Calculated band gap and electron affinity for films with (100) faces

The table lists band gap and electron affinity for 17 films with (100) faces. All values were calculated at the PBE+D3 level with VASP. Crystal structures were relaxed with PBEsol before these calculations.

| crystal | crystal structure | film | band gap (eV) | electron affinity (eV) |
|---|---|---|---|---|
| GeSnO4(100) | Cmmm | 12.9 Å | 0.809 | 7.13 |
| GeO2(100) | rutile | 8.9 Å | 2.238 | 6.16 |
| SiGeO4(100) | C2/m | 13.1 Å | 0.399 | 5.95 |
| Ga2O3(100) | C2/m | 6.0 Å | 2.258 | 4.78 |
| CdSO4(100) | Pmn2_1 | 9.8 Å | 2.996 | 4.63 |
| Si2GeC(100) | Pmn2_1 | 9.9 Å | 0.370 | 4.48 |
| Al4GaAs5(100) | I-4 | 13.5 Å | 0.583 | 4.33 |
| Al3As2P(100) | I-4m2 | 7.9 Å | 1.139 | 4.31 |
| Cd5TeSe2S2(100) | I-4m2 | 8.6 Å | 1.131 | 4.21 |
| BaTe3(100) | P-42_1m | 15.8 Å | 0.924 | 4.02 |
| AlGaInSb3(100) | Imm2 | 4.4 Å | 0.922 | 3.89 |
| MgGeN2(100) | Pna2_1 | 11.0 Å | 1.396 | 3.42 |
| RbTlO(100) | P4/nmm | 12.7 Å | 0.571 | 2.89 |
| Ba2CdAs2(100) | Cmc2_1 | 9.1 Å | 0.548 | 2.86 |
| Al2O3(100) | C2/m | 11.5 Å | 4.360 | 2.56 |
| K2Na3Cl5(100) | I4/mmm | 8.4 Å | 4.322 | 1.70 |
| Li2CdSiO4(100) | C2/m | 14.4 Å | 1.744 | 0.94 |

Band gap ranges from 0.370 eV for Si2GeC(100) to 4.360 eV for Al2O3(100). Across the listed crystals, electron affinity and band gap vary without a clear connection.